For this table I ran FLEUR MaX-R8.1 with PBE on 14 crystals of space group I-4m2 that contain arsenic and took their band gaps from the output. The atomic positions and cells were taken from a prior PBEsol relaxation. The mean atomic mass I list is simply worked out from the formula of each crystal.

| crystal | mean atomic mass (u) | band gap (eV) |
|---|---|---|
| Ga3Sb2As | 88 | 0.00 |
| CaCoNiAs2 | 62 | 0.00 |
| GaIn2As3 | 87 | 0.00 |
| Ga4InSb3As2 | 91 | 0.00 |
| Ga2InB2As5 | 65 | 0.26 |
| In3AsP2 | 80 | 0.31 |
| Al2GaSb2As | 74 | 0.44 |
| Al2Ga2InAs5 | 68 | 0.67 |
| Al2InAs3 | 66 | 1.06 |
| Al3SbAs2 | 59 | 1.18 |
| AlGa2As2P | 58 | 1.34 |
| Ga3AsP2 | 58 | 1.35 |
| Al3AsP2 | 36 | 1.49 |
| Al2InAsP2 | 51 | 1.54 |

There is a loose tendency for crystals with a higher mean atomic mass to have a smaller band gap. I'd point out Al2GaSb2As and CaCoNiAs2 as a counterexample. Al2GaSb2As has a mean atomic mass of 74 u and CaCoNiAs2 one of 62 u, while their band gaps are 0.44 eV and 0.00 eV, so the band gap of Al2GaSb2As is larger. Going down the group, the band gap falls at every step: Al3AsP2 1.49 eV, Ga3AsP2 1.35 eV, In3AsP2 0.31 eV.